The table below lists the distance to the site's neighbours and change in volume per atom of 8 potassium-doped crystals that contain oxygen, which I calculated with PET-OMat-S in UPET 0.3.1.

| crystal | crystal structure | defect | mean distance to neighbours (Å) | change in volume (%) |
|---|---|---|---|---|
| Sr2ZrHfO6 | I4/m | K-doped, cell of 40 atoms | 2.923 | 0.31 |
| BaO2 | I4/mmm | K-doped, cell of 24 atoms | 2.871 | 0.31 |
| SrTiO3 | I4/mcm | K-doped, cell of 40 atoms | 2.842 | 0.28 |
| Ba3Zr2HfO9 | P4/mmm | K-doped, cell of 30 atoms | 3.022 | -0.39 |
| Ba2ZnTeO6 | Fm-3m | K-doped, cell of 30 atoms | 2.946 | -0.45 |
| Ba2LaCu3O6 | P4/mmm | K-doped, cell of 24 atoms | 2.897 | -1.12 |
| BiFeO3 | R3c | K-doped, cell of 40 atoms | 2.720 | -1.52 |
| BaBiO3 | C2/m | K-doped, cell of 30 atoms | 2.963 | -1.72 |

There is no consistent pattern linking change in volume per atom to distance to the site's neighbours among these entries. The 5 crystals that contain barium have a mean distance to the site's neighbours of 2.940 Å. For the others the mean is 2.828 Å.